For 16 crystals of space group R3 that contain oxygen, effective electron mass, mean nearest-neighbour distance and effective hole mass were calculated with VASP at the r2SCAN level, and the results are collected below. Only the mean atomic mass does not come from the calculations, since it follows directly from the formula.

```
crystal     electron mass (mₑ)  mean nearest-neighbour distance (Å)  mean atomic mass (u)  hole mass (mₑ)
Ag6AsPO6                   0.8                                1.951                 60.65            0.84
LaLuScAlO6                 0.8                                2.030                 48.18            1.44
AlGa3O6                    0.3                                1.905                 33.21            1.46
Al2SnPbO6                  0.6                                1.965                 47.59            1.82
ScAlSnPbO6                 1.1                                2.027                 49.38            1.88
MgCdGePbO6                 0.2                                1.982                 51.25            1.88
Y2GaTlO6                   0.4                                2.080                 54.79            2.02
LuAlGa2O6                  0.3                                1.946                 43.74            2.04
Li2TaBiO6                  0.7                                1.976                 49.98            2.15
Mg2SiGeO6                  0.4                                1.849                 24.53            2.29
YAl2GaO6                   0.4                                1.933                 30.86            2.29
Zn2SiSnO6                  0.3                                1.863                 37.35            2.51
Li2WSnO6                   0.9                                1.944                 41.24            2.52
LaLu2AlO6                  0.6                                2.049                 61.18            2.55
NaHf2BiO6                  0.6                                2.106                 68.49            2.82
La2CdNiO6                  1.3                                2.023                 54.49            3.92
```

In general, the mean nearest-neighbour distance is larger where the mean atomic mass is higher, with some exceptions. Against this trend, Ag6AsPO6 has a higher mean atomic mass than LaLuScAlO6 (60.65 u and 48.18 u), but its mean nearest-neighbour distance of 1.951 Å is smaller than the 2.030 Å of LaLuScAlO6. Among these crystals, NaHf2BiO6 has the largest mean nearest-neighbour distance (2.106 Å) and Mg2SiGeO6 the smallest (1.849 Å).